## Table of ionisation energy, electron affinity and minimum direct gap across films that contain oxygen

For 15 films that contain oxygen we calculated the ionisation energy, electron affinity and minimum direct gap with HSE06@PBE, using GPAW. The results are collected in the table below. Before these calculations, all structures had been relaxed with PBEsol.

```
crystal              crystal structure                    film  ionisation energy (eV)  electron affinity (eV)  minimum direct gap (eV)
GaInO3(001)                       C2/m                  11.8 Å                   7.897                    5.74                    2.183
Zn5Cd3Hg2O10(11-20)                  –  8 Å, Hg at the surface                   7.316                    5.02                    2.307
Sn2PbO3(010)                    P2_1/m                   3.9 Å                   5.442                    3.16                    2.344
SnO2(10-10)                     P3_121                   7.6 Å                   8.213                    5.37                    2.842
AlInO3(11-20)                      R3m                   8.1 Å                   7.792                    4.62                    3.176
MgO(110)                     rock salt                   7.4 Å                   5.944                    2.41                    3.530
NaYSO(11-20)                      P3m1                   4.2 Å                   5.744                    1.95                    3.960
MgSnO3(0001)                       R-3                  18.8 Å                   7.448                    2.91                    4.623
ZrHfO4(001)                          –   8 Å, O at the surface                   7.550                    2.41                    5.136
Li2GeO3(110)                    Cmc2_1                   9.5 Å                   7.349                    2.09                    5.291
ZrGeO4(100)                       C2/m                   5.6 Å                   7.877                    2.56                    5.393
Li2TaNbO6(010)                    Amm2                  13.1 Å                   8.884                    3.48                    5.400
LaNbO4(010)                       C2/c                  11.4 Å                   8.054                    2.37                    5.682
HfGeO4(010)                     P2_1/m                   3.9 Å                   9.034                    2.73                    6.304
BeO(10-10)                    wurtzite                   4.7 Å                   8.248                    1.19                    7.061
```

Sorting by electron affinity and by minimum direct gap gives broadly opposite orders, since crystals with a larger electron affinity tend to have a smaller minimum direct gap. HfGeO4(010) and NaYSO(11-20) go against this tendency. The electron affinity of HfGeO4(010) (2.73 eV) is larger than that of NaYSO(11-20) (1.95 eV), yet its minimum direct gap (6.304 eV) is larger than the minimum direct gap of NaYSO(11-20) (3.960 eV). Li2TaNbO6(010) and MgO(110) are a further exception. The electron affinity is larger for Li2TaNbO6(010) (3.48 eV) than for MgO(110) (2.41 eV), but the minimum direct gap does not follow, since 5.400 eV for Li2TaNbO6(010) is larger than 3.530 eV for MgO(110). The electron affinity spans a range from 1.19 eV for BeO(10-10) up to 5.74 eV for GaInO3(001). MgO(110) and LaNbO4(010) have nearly the same electron affinity (2.41 eV and 2.37 eV), but clearly different minimum direct gap: 3.530 eV against 5.682 eV.